# Computed volume per atom, density and minimum direct gap for crystals that contain germanium

Using the unnamed code, PBEsol calculations were carried out for 10 crystals that contain germanium. The table holds their calculated volume per atom, density and minimum direct gap.

| crystal | volume per atom (Å³) | density (g/cm³) | minimum direct gap (eV) |
|---|---|---|---|
| Si2Ge (C2/m) | 20.848 | 3.420 | 0.44 |
| ZnGeO2 (P3m1) | 14.271 | 4.946 | 0.51 |
| Si2Ge3 (R3m) | 21.562 | 4.221 | 0.69 |
| Ag6WGeS8 (Pm) | 21.849 | 5.511 | 1.10 |
| Si4Ge (C2) | 20.514 | 2.994 | 1.13 |
| ZnGeO3 (Pnma) | 9.327 | 6.623 | 1.96 |
| TiSi4GeN8 (Pm) | 11.298 | 3.621 | 2.22 |
| Si2GeN4 (R3m) | 8.821 | 4.971 | 2.59 |
| SiGe5N8 (Cc) | 12.093 | 4.936 | 2.76 |
| ZrHfGe2O8 (I-4m2) | 11.666 | 6.440 | 4.23 |

Crystals with a larger volume per atom mostly had a smaller minimum direct gap. An exception appeared between SiGe5N8 and ZnGeO3. The volume per atom was 12.093 Å³ for SiGe5N8 and 9.327 Å³ for ZnGeO3, but the minimum direct gap was 2.76 eV and 1.96 eV, so the minimum direct gap of SiGe5N8 was larger. Across the table, the minimum direct gap ranged from 0.44 eV for Si2Ge to 4.23 eV for ZrHfGe2O8.